# Calculated net spin moment per atom and formation energy of crystals of three elements

The table below lists the net spin moment per atom and formation energy of 10 crystals of three elements, calculated with PBE+U in VASP 6.6.1. The formula alone determines the mean atomic mass, so that column is not a result of the calculations.

| crystal | structure | mean atomic mass (u) | net moment per atom (μB) | formation energy (eV/atom) |
|---|---|---|---|---|
| Gd2Pt3Ge2 | Pbam | 149 | 2.014 | -1.023 |
| Gd2Ni3Si5 | Ibam | 63 | 0.000 | -0.772 |
| Rb6FeO4 | P6_3mc | 58 | 0.000 | -1.278 |
| Mn3BiO6 | P6_3mc | 47 | 1.200 | -1.883 |
| YMnO3 | P6_3cm | 38 | 0.800 | -3.066 |
| CoNi3O6 | Pm | 33 | 0.500 | -0.925 |
| KCo2F5 | Imma | 31 | 0.000 | -2.471 |
| NaCr11O17 | R3m | 30 | 1.138 | -2.168 |
| CaMnF4 | I4/mcm | 29 | 0.000 | -3.584 |
| Li2FeF4 | P4_122 | 21 | 0.571 | -2.927 |

In this table, net spin moment per atom and mean atomic mass show no clear relation. The 3 crystals that contain fluorine have a mean net spin moment per atom of 0.190 μB, the others one of 0.807 μB.